Crystals that contain tin: elastic constant C44 and effective hole mass

Using rev-vdW-DF2 in VASP 6.6.1, the elastic constant C44 and effective hole mass were calculated for 9 crystals that contain tin, and these values make up the table below.

| crystal | structure | C44 (GPa) | hole mass (mₑ) |
|---|---|---|---|
| SnPbCl4 | R-3m | 9.60 | 2.40 |
| SiSnC2 | P-6m2 | 6.08 | 0.59 |
| AlSnPS | P3m1 | 12.85 | 0.32 |
| SnPbI4 | R-3m | 6.62 | 0.85 |
| ZnSnSeS | R3m | 4.45 | 0.41 |
| SnSe2 | CdI2 type | 9.69 | 0.59 |
| GeSnTeS | R3m | 32.01 | 0.15 |
| SnPbO2 | P4mm | 23.14 | 1.93 |
| HgSnS2 | R3m | 4.57 | 0.78 |

The elastic constant C44 ranges from 4.45 GPa for ZnSnSeS, which has the lowest elastic constant C44, up to 32.01 GPa for GeSnTeS, which has the highest elastic constant C44. There is no clear link between the elastic constant C44 and the effective hole mass in the data collected here. The crystals SnPbCl4 and SnSe2 show that a similar elastic constant C44 does not mean a similar effective hole mass, since their elastic constant C44 values are 9.60 GPa and 9.69 GPa but their effective hole mass values are 2.40 mₑ and 0.59 mₑ.